Results for crystals that contain barium: volume per atom and minimum direct gap

The table lists the calculated volume per atom and minimum direct gap of 8 crystals that contain barium. All values were obtained with SCAN in GPAW 26.7.0.

| crystal | volume per atom (Å³) | minimum direct gap (eV) |
|---|---|---|
| BaLiF3 (cubic perovskite) | 12.59 | 7.35 |
| BaLiH3 (cubic perovskite) | 12.83 | 3.07 |
| BaTiO3 (Amm2) | 13.07 | 3.12 |
| BaTiO3 (P4mm) | 13.08 | 2.77 |
| BaHgO2 (R-3m) | 24.03 | 3.04 |
| BaMg2As2 (P-3m1) | 27.07 | 1.94 |
| BaLiAs (P-6m2) | 27.31 | 0.94 |
| Ba4GeBr4 (P-43m) | 47.54 | 0.29 |

Where the minimum direct gap is larger, the volume per atom is mostly smaller. Counter to this tendency, the volume per atom of BaTiO3 (Amm2) (13.07 Å³) is larger than that of BaLiH3 (12.83 Å³), even though the minimum direct gap of BaTiO3 (Amm2) is larger (3.12 eV vs 3.07 eV). With 7.35 eV, BaLiF3 has the largest minimum direct gap of all crystals in the table, whereas the minimum direct gap of Ba4GeBr4 is smallest, at 0.29 eV.